Calculated mean nearest-neighbour distance, density and density of states near the Fermi level of crystals that contain tin

The table lists mean nearest-neighbour distance, density and density of states near the Fermi level for 9 crystals that contain tin, calculated with LDA in SIESTA. Unlike the other values, the mean atomic mass follows directly from the formula. These calculations do not show whether all of these crystals can be made. Some exist only on paper.

```
crystal	structure	mean nearest-neighbour distance (Å)	density (g/cm³)	mean atomic mass (u)	DOS within 0.2 eV of the Fermi level (states/eV per atom)
FeIr2Sn	Heusler	2.68	15.698	140	1.5
ReSnSe4	P-6m2	2.64	7.825	103	0.6
NbSnSe2S2	P2/m	2.52	5.417	72	0.5
Ge3Sn4	C2/m	2.88	6.826	99	0.5
Sn5Bi3	R3m	3.09	8.587	153	0.4
TiSnSe3S	Pm	2.51	5.403	73	0.3
Cd4SnTe2S3	I4mm	2.67	6.714	92	0.2
Si3Ge4Sn	P3m1	2.43	4.479	62	0.1
Si4Ge5Sn	R3m	2.42	4.376	59	0.1
```

The density ranges from 4.376 g/cm³ for Si4Ge5Sn to 15.698 g/cm³ for FeIr2Sn. Across the table, mean atomic masses and densities mostly rise together. Compare Sn5Bi3 with FeIr2Sn: the mean atomic mass of Sn5Bi3 is higher at 153 u (against 140 u), but its density of 8.587 g/cm³ is lower than the 15.698 g/cm³ of FeIr2Sn. Sn5Bi3 is less dense than FeIr2Sn even with heavier atoms, because its atoms take up more room (29.50 Å³ against 14.78 Å³). Density divides mean atomic mass by volume per atom, and here the volume term wins. The mean density is 5.227 g/cm³ for the 3 crystals that contain germanium and 8.274 g/cm³ for all others.